# Computed transverse speed of sound, shear modulus and maximum zone-centre phonon frequency without LO shift of crystals of three elements

Listed: 11 crystals of three elements, with their transverse speed of sound, shear modulus and maximum zone-centre phonon frequency without LO shift from PET-OMat-S calculations in UPET.

```
crystal,transverse speed of sound (km/s),shear modulus (GPa),"max. phonon at Γ, no LO shift (cm⁻¹)"
CdCu2Pb (Heusler),0.7,5,110
MgSiAs2 (P3m1),2.2,16,403
PdRuSi4 (R-3m),1.8,17,340
NbV2W (Heusler),1.5,24,259
YTiO3 (cubic perovskite),2.9,45,677
HfPdGe (half-Heusler),2.3,54,196
B2TeS2 (I4_1md),3.7,56,747
FePd2Pt (Pmmm),2.4,80,229
CoNiPt2 (Cm),2.3,81,228
TaNbRe2 (C2/m),2.6,111,258
HfV4N5 (I4/m),4.3,145,688
```

Transverse speed of sound and shear modulus mostly rise together: a higher transverse speed of sound usually means a higher shear modulus. YTiO3 and CoNiPt2 go against this. YTiO3 has the higher transverse speed of sound (2.9 km/s against 2.3 km/s), yet its shear modulus is lower: 45 GPa against 81 GPa. HfV4N5 has the highest shear modulus in the table, 145 GPa, and CdCu2Pb the lowest, 5 GPa.